**Point defects in crystals that contain strontium: calculated maximum shift of a host atom, outward shift of the neighbours and defect formation energy**

For 18 point defects in crystals that contain strontium, the maximum shift of a host atom, outward shift of the neighbours and defect formation energy were calculated with SevenNet-0. The program used was SevenNet 0.13.0. The table below shows the results.

<table>
<tr><th>crystal</th><th>crystal structure</th><th>defect</th><th>max. shift of a host atom (Å)</th><th>mean outward shift of neighbours (Å)</th><th>defect formation energy (eV)</th></tr>
<tr><td>Sr3Ir2O7</td><td>Ccce</td><td>Ir vacancy, cell of 47 atoms</td><td>0.678</td><td>0.05</td><td>0.25</td></tr>
<tr><td>SrLa2Se2S2</td><td>Cc</td><td>La vacancy (site 2 of 2), cell of 27 atoms</td><td>0.675</td><td>0.23</td><td>5.70</td></tr>
<tr><td>SrPd2As2</td><td>I4/mmm</td><td>As vacancy, cell of 24 atoms</td><td>0.477</td><td>0.35</td><td>1.02</td></tr>
<tr><td>Sr2MgH6</td><td>P-3m1</td><td>H vacancy, cell of 26 atoms</td><td>0.419</td><td>0.18</td><td>0.47</td></tr>
<tr><td>SrI2</td><td>Pnma</td><td>I vacancy (3-fold site), cell of 23 atoms</td><td>0.362</td><td>0.24</td><td>-0.86</td></tr>
<tr><td>SrMn2As2</td><td>P-3m1</td><td>As-on-Mn antisite, −1.6% biaxial strain in the (0001) plane, cell of 30 atoms</td><td>0.350</td><td>0.09</td><td>0.37</td></tr>
<tr><td>Sr2Ni2SiGe</td><td>Pmm2</td><td>Si vacancy, cell of 23 atoms</td><td>0.340</td><td>0.31</td><td>1.97</td></tr>
<tr><td>BaSrCd4P4</td><td>C2/m</td><td>Cd vacancy (site 1 of 2), cell of 29 atoms</td><td>0.298</td><td>0.12</td><td>1.20</td></tr>
<tr><td>SrC2</td><td>C2/c</td><td>C vacancy, cell of 23 atoms</td><td>0.297</td><td>-0.29</td><td>2.67</td></tr>
<tr><td>Ba2SrTi3O9</td><td>P4mm</td><td>Ti vacancy (site 1 of 3), cell of 29 atoms</td><td>0.247</td><td>0.13</td><td>14.01</td></tr>
<tr><td>SrCa2F6</td><td>I4/mmm</td><td>Sr vacancy, cell of 35 atoms</td><td>0.231</td><td>0.20</td><td>12.88</td></tr>
<tr><td>BaSrTi2O6</td><td>P4mm</td><td>O vacancy (site 1 of 4), cell of 29 atoms</td><td>0.193</td><td>0.15</td><td>4.99</td></tr>
<tr><td>Sr2NbRuO6</td><td>I4/m</td><td>O vacancy (6-fold site), cell of 29 atoms</td><td>0.173</td><td>0.05</td><td>4.39</td></tr>
<tr><td>SrHfO3</td><td>cubic perovskite</td><td>Sr vacancy, cell of 39 atoms</td><td>0.154</td><td>0.15</td><td>7.46</td></tr>
<tr><td>SrAlGa</td><td>P-6m2</td><td>Sr vacancy, cell of 23 atoms</td><td>0.138</td><td>0.02</td><td>2.33</td></tr>
<tr><td>Ba3Na2SrLi2H12</td><td>P-4m2</td><td>Li-on-Na antisite, cell of 40 atoms</td><td>0.133</td><td>-0.12</td><td>-0.90</td></tr>
<tr><td>SrGa2</td><td>P6/mmm</td><td>Ga vacancy, cell of 23 atoms</td><td>0.126</td><td>-0.13</td><td>0.44</td></tr>
<tr><td>SrCa3</td><td>Cu3Au type</td><td>Sr vacancy, cell of 31 atoms</td><td>0.041</td><td>-0.04</td><td>0.53</td></tr>
</table>

The highest defect formation energy in the table belongs to the Ti vacancy in Ba2SrTi3O9 (14.01 eV), and the lowest to the Li-on-Na antisite in Ba3Na2SrLi2H12 (-0.90 eV). The defect formation energy does not follow the outward shift of the neighbours in any clear way for these crystals. Each defect is neutral, and its energy is counted relative to the pure elements, which supply or take up the exchanged atoms.